# Crystals of space group P422 that contain tellurium: lattice parameter c, mean nearest-neighbour distance and formation energy

For 9 crystals of space group P422 that contain tellurium, the lattice parameter c, mean nearest-neighbour distance and formation energy were calculated with PBE using GPAW 26.7.0, and the results are given below.

```
crystal	c (Å)	mean nearest-neighbour distance (Å)	formation energy (eV/atom)
BaAl4PbTe8	6.751	2.782	-0.6641
TaWTe8	6.870	2.848	-0.1025
TiWTe8	6.892	2.844	-0.1996
TaVTe8	6.897	2.840	-0.2169
TaNbTe8	6.914	2.895	-0.2923
HfWTe8	7.009	2.865	-0.2432
ZrWTe8	7.016	2.868	-0.2809
ZrMoTe8	7.028	2.869	-0.3461
WSnTe8	8.065	2.886	0.0456
```

The formation energy ranges from −0.6641 eV/atom for BaAl4PbTe8 to 0.0456 eV/atom for WSnTe8. For these crystals, knowing the lattice parameter c says little about the formation energy.